# Computed gap between filled and empty levels, distance to the site's neighbours and substitution energy for manganese-doped crystals

Here we report calculated gap between filled and empty levels, distance to the site's neighbours and substitution energy for 9 manganese-doped crystals. All values come from PBE calculations run in the unnamed plane-wave code.

```
crystal     crystal structure                                                             defect  gap between filled and empty levels (eV)  mean distance to neighbours (Å)  substitution energy (eV)
Al3Ga2InN6                 P1                                         Mn-doped, cell of 36 atoms                                      0.14                           1.9960                       3.4
YGa2N3                   P3m1                                         Mn-doped, cell of 24 atoms                                      0.00                           2.0064                       1.1
ScBiO3                    R3c                                         Mn-doped, cell of 30 atoms                                      1.04                           2.0820                       5.0
Sc3InN4                  Pmm2  Mn-doped, +2% biaxial strain in the (001) plane, cell of 32 atoms                                      0.60                           2.1261                       3.8
ZnSb2O4              P4_2/mbc                                         Mn-doped, cell of 28 atoms                                      0.54                           2.1688                       0.0
RuP2                     Pnnm                                         Mn-doped, cell of 24 atoms                                      0.00                           2.3281                       0.6
Cr4AlCuS8               F-43m                                         Mn-doped, cell of 28 atoms                                      0.00                           2.3685                       0.6
Cd4SeS3                  Pmm2                                         Mn-doped, cell of 32 atoms                                      0.65                           2.4339                       0.2
Bi3SbTe6                    –                                  Mn-doped, sheet, cell of 20 atoms                                      0.00                           2.8553                       0.7
```

Comparing the gap between filled and empty levels with the substitution energy, no clear trend emerges across these crystals. The energies below are for neutral defects, where atoms are exchanged with the pure elements.